Table of crystals of space group P-43m that contain tellurium with density, band gap and volume per atom

I computed density, band gap and volume per atom for 8 crystals of space group P-43m that contain tellurium with PBE, using the unnamed plane-wave code. The results are in the table. The mean atomic mass follows from the formula alone.

```
crystal   density (g/cm³)  band gap (eV)  volume per atom (Å³)  mean atomic mass (u)
Be4TeSe3             4.46            2.0                  18.6                  50.1
Mg3ZnTe4             4.05            1.8                  33.2                  81.1
MgZn3Te4             4.94            1.2                  30.7                  91.4
Zn3CdTe4             5.47            0.9                  31.1                 102.4
Cd3HgTe4             5.97            0.2                  36.4                 131.0
HgTe                 9.36            0.0                  29.1                 164.1
Cd3Te5               5.16            0.0                  39.2                 121.9
PdTe5                5.04            0.0                  40.8                 124.1
```

The mean atomic mass and the band gap tend to move in opposite directions here. Cd3HgTe4 and Cd3Te5 go against this. Cd3HgTe4 has the higher mean atomic mass (131.0 u against 121.9 u), yet its band gap is larger: 0.2 eV against 0.0 eV. Averaged over the 3 crystals that contain zinc, the band gap is 1.3 eV. For the others it is 0.4 eV.